## Shear modulus, volume per atom and bulk modulus of crystals of space group Pm

This table contains 13 crystals of space group Pm with their shear modulus, volume per atom and bulk modulus, calculated with PET-OMat-S in UPET. Some of these crystals exist only on paper. Calculations of this kind cannot show which of them can be made.

```
crystal       shear modulus (GPa)  volume per atom (Å³)  bulk modulus (GPa)
Pd3PtSi2Ge2                  48.0                 15.92                 139
In3AsP2                      29.3                 27.48                  54
Y2Al3Ga3N8                   68.5                 12.86                 147
Fe3CoSe2S2                   60.6                 13.48                 120
Be2Ge2As3P                   47.5                 19.75                  67
Co3PtSi4                     83.4                 12.68                 184
Pd3PtSi3Ge                   55.0                 15.56                 143
Ga5As2P2N                    45.0                 19.92                  74
TiNiPt2Si4                   50.2                 14.70                 151
NiPd3Si2Ge2                  47.5                 15.16                 132
NiPd2PtSi3Ge                 55.5                 14.82                 146
Ni3Pt5Si6Ge2                 58.3                 14.59                 158
Ce2Br3Cl3                    13.7                 29.22                  26
```

Shear modulus and volume per atom tend to move in opposite directions across the table. The tendency does not hold for Pd3PtSi2Ge2 compared with NiPd3Si2Ge2. Although Pd3PtSi2Ge2 has the higher shear modulus (48.0 GPa, against 47.5 GPa for NiPd3Si2Ge2), its volume per atom of 15.92 Å³ is larger than the 15.16 Å³ of NiPd3Si2Ge2. Shear modulus: maximum 83.4 GPa for Co3PtSi4, minimum 13.7 GPa for Ce2Br3Cl3.